Crystals of space group P4/mmm: mean nearest-neighbour distance and maximum atomic spin moment

Calculations with PBE in VASP 6.6.1 gave the mean nearest-neighbour distance and maximum atomic spin moment of 12 crystals of space group P4/mmm, which are listed in the table.

```
crystal    mean nearest-neighbour distance (Å)  max. spin moment of an atom (μB)
Mg2Mn6CN                                 2.080                               1.8
FeCuPt2                                  2.669                               3.2
NiMo                                     2.637                               0.2
CoPdRu2                                  2.587                               1.1
Ba2HfMnO6                                2.165                               2.8
Mn2ZnPt                                  2.664                               3.6
Ti2MnCo                                  2.561                               0.3
BeFeNi2                                  2.322                               2.6
Y2VCrO6                                  2.060                               2.6
MnNi5Ir6                                 2.597                               1.2
MnNiO2                                   2.110                               4.1
Co2Si5                                   2.358                               0.5
```

Of all entries, MnNiO2 had the largest maximum atomic spin moment, at 4.1 μB, and NiMo the smallest, at 0.2 μB. No clear connection between the mean nearest-neighbour distance and the maximum atomic spin moment appeared in these data. Averaged over the 3 crystals that contain cobalt, the maximum atomic spin moment was 0.6 μB. For the remaining crystals the mean was 2.5 μB.